**Calculated density of states near the Fermi level, surface energy and mean nearest-neighbour distance for films that contain nickel**

The table lists the density of states near the Fermi level, surface energy and mean nearest-neighbour distance of 7 films that contain nickel, all calculated with WC in SIESTA.

```
crystal        crystal structure   film  DOS within 0.2 eV of the Fermi level (states/eV per atom)  surface energy (J/m²)  mean nearest-neighbour distance (Å)
FeNi(110)                 P4/mmm  3.5 Å                                                       0.98                  3.038                               2.3931
ZnNi(110)                 P4/mmm  5.8 Å                                                       0.54                  2.262                               2.4334
Fe3Ni2(10-11)               R-3m  9.9 Å                                                       1.18                  3.033                               2.3656
NiSi2P3(100)                Imm2  5.2 Å                                                       0.60                  1.093                               2.2243
NiRu(11-20)                 R-3m  3.9 Å                                                       2.03                  3.162                               2.4063
CoNiSi2(010)              Pmn2_1  5.1 Å                                                       1.02                  2.933                               2.2792
NiTe(10-10)            NiAs type  6.9 Å                                                       0.59                  0.730                               2.5778
```

The density of states near the Fermi level and the surface energy mostly go up together in this table. Compare Fe3Ni2(10-11) and FeNi(110). The density of states near the Fermi level of Fe3Ni2(10-11) is higher, 1.18 states/eV per atom against 0.98 states/eV per atom, but its surface energy is lower: 3.033 J/m² against 3.038 J/m². The surface energy ranges from 0.730 J/m² for NiTe(10-10) to 3.162 J/m² for NiRu(11-20).